## Computed transverse speed of sound, mean nearest-neighbour distance and Poisson's ratio for crystals of 5 elements

We calculate the transverse speed of sound, mean nearest-neighbour distance and Poisson's ratio of 17 crystals of 5 elements with SevenNet-0, using SevenNet, and collect the values in the table below.

| crystal | structure | transverse speed of sound (km/s) | mean nearest-neighbour distance (Å) | Poisson's ratio |
|---|---|---|---|---|
| YAl2Ga2InN6 | Cm | 3.47 | 1.966 | 0.319 |
| MgCu2SiSe2S2 | Fmm2 | 2.23 | 2.281 | 0.359 |
| Mg3Zn2CdSe3S3 | P31m | 2.27 | 2.453 | 0.333 |
| YTaSiGeO8 | I-4 | 2.98 | 1.799 | 0.357 |
| YScAlInO6 | R3 | 3.60 | 2.022 | 0.296 |
| Ti4V4Mn4FeCo3 | I4mm | 2.42 | 2.452 | 0.415 |
| Mg2AlGaIn2O8 | Pm | 3.30 | 1.977 | 0.333 |
| Ga2CuAgTe2Se2 | C2 | 1.48 | 2.535 | 0.377 |
| Zr6Hf4VAlN12 | C2 | 3.18 | 2.194 | 0.343 |
| Sr2Ca4GeSnO2 | Cmmm | 2.69 | 2.628 | 0.263 |
| Y2Sc4Al3InN10 | C2/m | 4.45 | 2.160 | 0.283 |
| MgSi2Ge2Sn3N8 | P1 | 2.91 | 1.893 | 0.290 |
| TiTaCo2Rh2Ru2 | Pmmm | 2.19 | 2.665 | 0.392 |
| Ti2TaPd3Si2Ge | Pm | 2.12 | 2.539 | 0.388 |
| Mg3ZnCd2Se3S3 | P31m | 2.16 | 2.485 | 0.339 |
| ZnCd3HgTe4Se | C222 | 1.35 | 2.739 | 0.368 |
| AlGa3Te2Se2S2 | P1 | 1.73 | 2.406 | 0.233 |

Of all entries, ZnCd3HgTe4Se reaches the largest mean nearest-neighbour distance (2.739 Å), while YTaSiGeO8 shows the smallest (1.799 Å). Where the mean nearest-neighbour distance is larger, the transverse speed of sound is mostly lower. The tendency does not hold between Sr2Ca4GeSnO2 and AlGa3Te2Se2S2: the mean nearest-neighbour distance is 2.628 Å for Sr2Ca4GeSnO2 and 2.406 Å for AlGa3Te2Se2S2, but the transverse speed of sound is 2.69 km/s for Sr2Ca4GeSnO2 and 1.73 km/s for AlGa3Te2Se2S2, so Sr2Ca4GeSnO2 has the higher transverse speed of sound. The mean nearest-neighbour distance hardly separates Zr6Hf4VAlN12 (2.194 Å) from Y2Sc4Al3InN10 (2.160 Å), while the transverse speed of sound does: 3.18 km/s against 4.45 km/s.